Calculated elastic constant C44, elastic constant C13 and transverse speed of sound for crystals of two elements

Let's look at 10 crystals of two elements. We use MACE with MACE-MPA-0 to calculate their elastic constant C44, elastic constant C13 and transverse speed of sound, and the table sums them up.

<table>
<tr><th>crystal</th><th>C44 (GPa)</th><th>C13 (GPa)</th><th>transverse speed of sound (km/s)</th></tr>
<tr><td>CuPt8 (I4/mmm)</td><td>84.12</td><td>213</td><td>1.792</td></tr>
<tr><td>InP (wurtzite)</td><td>26.49</td><td>37</td><td>2.495</td></tr>
<tr><td>SiC (wurtzite)</td><td>128.11</td><td>52</td><td>7.181</td></tr>
<tr><td>In3Ir2 (P-3m1)</td><td>48.01</td><td>83</td><td>1.977</td></tr>
<tr><td>Mn2Fe5 (R-3m)</td><td>49.86</td><td>-12</td><td>2.701</td></tr>
<tr><td>In5Ag (P4/mmm)</td><td>2.64</td><td>33</td><td>0.783</td></tr>
<tr><td>MoPb2 (P6_222)</td><td>36.13</td><td>69</td><td>1.570</td></tr>
<tr><td>Re3P (I-42m)</td><td>99.70</td><td>289</td><td>2.386</td></tr>
<tr><td>Zr8O13 (R-3)</td><td>40.64</td><td>138</td><td>2.385</td></tr>
<tr><td>PtRu9 (P-6m2)</td><td>155.33</td><td>186</td><td>3.803</td></tr>
</table>

If we compare any two crystals, the one with the higher transverse speed of sound most often has the higher elastic constant C44 as well. Not every pair follows it. InP has a transverse speed of sound of 2.495 km/s and CuPt8 one of 1.792 km/s, but the elastic constant C44 of InP is 26.49 GPa, which is lower than the 84.12 GPa of CuPt8.